What follows is a table of formation energy and mean nearest-neighbour distance for 18 crystals of four elements, computed with the unnamed plane-wave code at the PBEsol level. The mean atomic mass listed here follows from the formula and is therefore independent of the calculations.

| crystal | structure | formation energy (eV/atom) | mean nearest-neighbour distance (Å) | mean atomic mass (u) |
|---|---|---|---|---|
| Ag2AsPN4 | I-4 | 0.1940 | 1.8416 | 47.21 |
| ScZn3InO6 | R3m | -1.9384 | 1.9868 | 41.08 |
| MgZn5Cd2O8 | P3m1 | -1.4729 | 1.9992 | 44.00 |
| Zr2HfTiO8 | C222 | -3.3827 | 2.0043 | 44.73 |
| ZrCrN2Cl | F222 | -0.7628 | 2.0353 | 41.34 |
| SrCaRu2O6 | I-42m | -1.8624 | 2.0648 | 42.58 |
| CrWMoN3 | R32 | -0.5217 | 2.1054 | 62.30 |
| Sr2ScTaO6 | C2/c | -3.2927 | 2.1138 | 49.71 |
| TiTa2NbN4 | P3m1 | -1.4246 | 2.1656 | 69.84 |
| YAgTeO | P3m1 | -1.3795 | 2.3632 | 85.09 |
| ZnSnAsP | Cc | -0.1679 | 2.4216 | 72.50 |
| MnCoNiPd | Pmm2 | 0.0414 | 2.4599 | 69.75 |
| ScAl2Ga3As6 | P3m1 | -0.4100 | 2.4676 | 63.14 |
| Al2In2As3P | Amm2 | -0.3211 | 2.4709 | 67.42 |
| NbAlRhMo | P4mm | -0.3545 | 2.6632 | 79.69 |
| AlGaIn3Sb5 | Cm | -0.0851 | 2.7077 | 105.00 |
| LiIn2AgTe4 | I-4 | -0.3996 | 2.7445 | 106.86 |
| KLaZr2Se6 | P4/mmm | -1.3472 | 2.7790 | 83.43 |

The mean nearest-neighbour distance is largest for KLaZr2Se6, with 2.7790 Å, and smallest for Ag2AsPN4, with 1.8416 Å. In general, the mean nearest-neighbour distance follows the mean atomic mass: where the mean atomic mass is higher, the mean nearest-neighbour distance is usually larger too.

One departure from this trend is Ag2AsPN4: its mean atomic mass of 47.21 u is higher than that of ZrCrN2Cl (41.34 u), yet its mean nearest-neighbour distance, 1.8416 Å, is smaller than the 2.0353 Å of ZrCrN2Cl. A further exception is YAgTeO, which has a higher mean atomic mass than Al2In2As3P (85.09 u against 67.42 u), yet its mean nearest-neighbour distance, at 2.3632 Å, is smaller than that of Al2In2As3P, which is 2.4709 Å.